For 8 crystals of three elements, the density of states near the Fermi level, degree of spin polarisation near the Fermi level and maximum atomic spin moment were calculated with v2-sregTM using VASP 6.6.1, and the results are given below. Before these calculations, the structures had been relaxed with r2SCAN.

| crystal | structure | DOS within 0.2 eV of the Fermi level (states/eV per atom) | degree of spin polarisation (%) | max. spin moment of an atom (μB) |
|---|---|---|---|---|
| Mn4Al5Ni | P4/mmm | 0.486 | 27.6 | 2.5 |
| TiGaO3 | R3c | 0.610 | 99.6 | 0.9 |
| TiAlCu2 | P4/mmm | 0.532 | 12.2 | 0.6 |
| Mn4Ga5Ni | P4/mmm | 0.450 | 20.4 | 2.7 |
| V2Zn5Pt | C222 | 0.630 | 32.9 | 1.5 |
| Mn4In5Ni | P4/mmm | 0.673 | 44.4 | 3.5 |
| V2Zn5Al | C222 | 0.460 | 71.2 | 2.0 |
| V2Zn5In | C222 | 0.406 | 87.1 | 2.0 |

At 3.5 μB, Mn4In5Ni showed the largest maximum atomic spin moment of the table. TiAlCu2 showed the smallest maximum atomic spin moment, at 0.6 μB. Comparing density of states near the Fermi level with maximum atomic spin moment for these crystals gave no clear tendency in either direction. The mean maximum atomic spin moment was 2.9 μB for the 3 crystals that contain nickel, and 1.4 μB for the rest.